Using VASP 6.6.1 with rev-vdW-DF2, we obtained the defect formation energy, outward shift of the neighbours, maximum gap near the Fermi level and maximum shift of a host atom of 12 point defects in crystals that contain selenium, listed in the table below.

```
crystal    crystal structure                                              defect  defect formation energy (eV)  mean outward shift of neighbours (Å)  max. gap near the Fermi level (eV)  max. shift of a host atom (Å)
Ge3SnSe4                  Pm          Se vacancy (site 4 of 4), cell of 31 atoms                         2.229                                -0.436                                0.48                          0.486
WMoSe4                  C2/m    W-on-Se antisite (site 4 of 4), cell of 24 atoms                         5.699                                -0.133                                0.52                          0.140
W4Te3Se5                  Pm          Te vacancy (site 2 of 3), cell of 23 atoms                         2.617                                -0.116                                0.42                          0.139
MoTeSe                P6_3mc                 Mo-on-Te antisite, cell of 24 atoms                         4.167                                -0.113                                0.26                          0.129
WMoTe2Se2               P3m1  Mo-on-Te antisite (next to 3 Mo), cell of 24 atoms                         4.260                                -0.093                                0.27                          0.108
Sn4SeS7                   Cm   Se-on-Sn antisite (site 4 of 4), cell of 24 atoms                         1.947                                -0.020                                0.74                          0.035
MoSeS                 P6_3mc                  Se-on-S antisite, cell of 24 atoms                         0.534                                 0.027                                0.74                          0.027
Mo2Se3S                 P3m1                  Se-on-S antisite, cell of 24 atoms                         0.483                                 0.029                                0.75                          0.029
WMoSe2S2               P-6m2                   S-on-W antisite, cell of 24 atoms                         5.249                                 0.042                                0.22                          0.072
Bi3TeSe2                P3m1   Se-on-Bi antisite (site 6 of 6), cell of 36 atoms                         1.763                                 0.054                                0.28                          0.117
WTeSe                 P6_3mc                 Te-on-Se antisite, cell of 24 atoms                         0.730                                 0.055                                0.75                          0.055
GeSb2Se4                 R3m   Se-on-Sb antisite (site 1 of 2), cell of 28 atoms                         1.338                                 0.079                                0.29                          0.232
```

As the defect formation energy grows, the maximum gap near the Fermi level tends to fall, though not in every case. An exception appears between the W-on-Se antisite in WMoSe4 (defect formation energy 5.699 eV, maximum gap near the Fermi level 0.52 eV) and the Se-on-Bi antisite in Bi3TeSe2 (defect formation energy 1.763 eV, maximum gap near the Fermi level 0.28 eV). The defect formation energy is higher for the W-on-Se antisite in WMoSe4, but its maximum gap near the Fermi level is larger. The comparison of the Se vacancy in Ge3SnSe4 with the Se-on-Sb antisite in GeSb2Se4 gives one more exception. With 2.229 eV, the defect formation energy of the Se vacancy in Ge3SnSe4 is higher than the 1.338 eV of the Se-on-Sb antisite in GeSb2Se4, but the maximum gap near the Fermi level of the Se vacancy in Ge3SnSe4 is larger, 0.48 eV against 0.29 eV. Crystals that contain sulfur (4 in the table) reach a mean maximum gap near the Fermi level of 0.61 eV, compared with 0.41 eV for the rest.

The pure elements serve as the source and sink of atoms for the defect energies, and the defects carry no charge.